## Minimum direct gap and electron affinity of films with (0001) faces that contain oxygen from calculation

Below are 8 films with (0001) faces that contain oxygen. Their minimum direct gap and electron affinity come from r2SCAN calculations carried out in the unnamed code.

| crystal | crystal structure | film | minimum direct gap (eV) | electron affinity (eV) |
|---|---|---|---|---|
| TiZnO3(0001) | R-3 | 18.4 Å | 3.6 | 3.06 |
| GeO2(0001) | P3_221 | 11.4 Å | 4.6 | 4.33 |
| In2O3(0001) | R-3c | 9.8 Å | 2.0 | 4.60 |
| Sc2O3(0001) | P-3m1 | 11.1 Å | 4.5 | 2.94 |
| SiO2(0001) | P3_221 | 10.9 Å | 4.5 | 4.21 |
| GaInO3(0001) | R-3 | 19.1 Å | 2.3 | 3.92 |
| InCu3O2(0001) | R-3m | 6.5 Å | 1.0 | 3.76 |
| LaOF(0001) | R-3m | 20.1 Å | 4.5 | 1.30 |

The electron affinity ranges from 1.30 eV for LaOF(0001) to 4.60 eV for In2O3(0001). In this table, the electron affinity and the minimum direct gap show no clear relation. Of the crystals listed, 3 contain indium. Their mean electron affinity is 4.09 eV, compared with 3.17 eV for the others.